This page collects the effective electron mass and volume per atom of 9 crystals that contain nitrogen, as calculated with PBEsol+D3 in SIESTA 5.4.2.

| crystal | structure | electron mass (mₑ) | volume per atom (Å³) |
|---|---|---|---|
| AlIn2N3 | P3m1 | 0.080 | 13.8 |
| Al2GaIn3N6 | Cm | 0.115 | 13.0 |
| AlGa3In2N6 | P31m | 0.142 | 12.5 |
| Ge3Sn3N8 | Pm | 0.169 | 14.4 |
| ZnSiN2 | Pna2_1 | 0.324 | 10.2 |
| AlN | wurtzite | 0.364 | 10.4 |
| Si2SnN4 | P2_1/m | 0.414 | 12.4 |
| AlN | NiAs type | 0.441 | 8.4 |
| Si4GeSnN8 | Pm | 0.470 | 11.7 |

The volume per atom and the effective electron mass run roughly against each other in this table, in that a larger volume per atom usually comes with a smaller effective electron mass. This does not hold for Ge3Sn3N8 and Al2GaIn3N6. The volume per atom of Ge3Sn3N8 is larger (14.4 Å³ against 13.0 Å³), but its effective electron mass of 0.169 mₑ is larger than the 0.115 mₑ of Al2GaIn3N6. Taking only the 3 crystals that contain indium, the mean volume per atom is 13.1 Å³. For the others it is 11.2 Å³. Of all the entries, Ge3Sn3N8 comes out with the largest volume per atom (14.4 Å³) and AlN (NiAs type) with the smallest volume per atom (8.4 Å³). AlGa3In2N6 and Si2SnN4 have almost the same volume per atom (12.5 Å³ and 12.4 Å³), but their effective electron mass differs clearly: 0.142 mₑ against 0.414 mₑ.